**Calculated band gap and mean nearest-neighbour distance for a set of crystals of space group Fm-3m**

For 7 crystals of space group Fm-3m, the band gap and mean nearest-neighbour distance were computed with WC in GPAW. The table shows them.

```
crystal  band gap (eV)  mean nearest-neighbour distance (Å)
Na3Hg              0.0                                3.303
Li3La              0.0                                3.219
PbF3               1.8                                2.122
SnF3               2.7                                2.029
GeF3               3.3                                1.869
SiF3               4.0                                1.770
Mg2FeH6            1.8                                1.710
```

The mean nearest-neighbour distance and the band gap mostly run opposite: where the mean nearest-neighbour distance is larger, the band gap tends to be smaller. Compare GeF3 with Mg2FeH6: mean nearest-neighbour distance 1.869 Å against 1.710 Å, band gap 3.3 eV against 1.8 eV. The mean nearest-neighbour distance of GeF3 is larger, and still its band gap is larger.